Each row of the table is one of 15 crystals that contain tin. The columns give the elastic constant C33 and transverse speed of sound. All entries were obtained with PET-OMat-S in UPET.

| crystal | C33 (GPa) | transverse speed of sound (km/s) |
|---|---|---|
| HfSi5SnC5 (P3m1) | 459 | 4.83 |
| Si4GeSn2C5 (P3m1) | 296 | 4.06 |
| Ti2SnB (P6_3/mmc) | 232 | 3.64 |
| Fe5SnB2 (I4/mcm) | 168 | 3.12 |
| HfTi5Sn4 (P4/m) | 144 | 2.72 |
| YRu3Sn2 (P6/mmm) | 287 | 2.56 |
| MgSn2Se2S (P-3m1) | 83 | 2.26 |
| Li2Sc2Sn (P4/mbm) | 64 | 2.14 |
| PbSnS2 (R-3m) | 75 | 2.06 |
| La2Zn6Sn3 (P-62m) | 90 | 2.05 |
| NiPtSn2 (P-3m1) | 208 | 1.99 |
| Zr3Nb3SnSb (R3) | 125 | 1.83 |
| CaCdSn2 (P4/mmm) | 60 | 1.78 |
| Ge4SnTe4S (R3m) | 29 | 1.76 |
| Ni4CuAgSn2 (P4/mmm) | 145 | 1.75 |

The highest elastic constant C33 in the table belongs to HfSi5SnC5, with 459 GPa. The lowest belongs to Ge4SnTe4S, with 29 GPa. Where the elastic constant C33 is higher, the transverse speed of sound is mostly higher too.

Compare Ni4CuAgSn2 with Li2Sc2Sn. Ni4CuAgSn2 has the higher elastic constant C33 of the two, 145 GPa against 64 GPa. Its transverse speed of sound is still lower, 1.75 km/s against 2.14 km/s. This pair is an exception. A further counterexample is NiPtSn2 compared with MgSn2Se2S. The elastic constant C33 of NiPtSn2 is 208 GPa. The elastic constant C33 of MgSn2Se2S is 83 GPa. Even so, the transverse speed of sound of NiPtSn2 is lower: 1.99 km/s for NiPtSn2 against 2.26 km/s for MgSn2Se2S.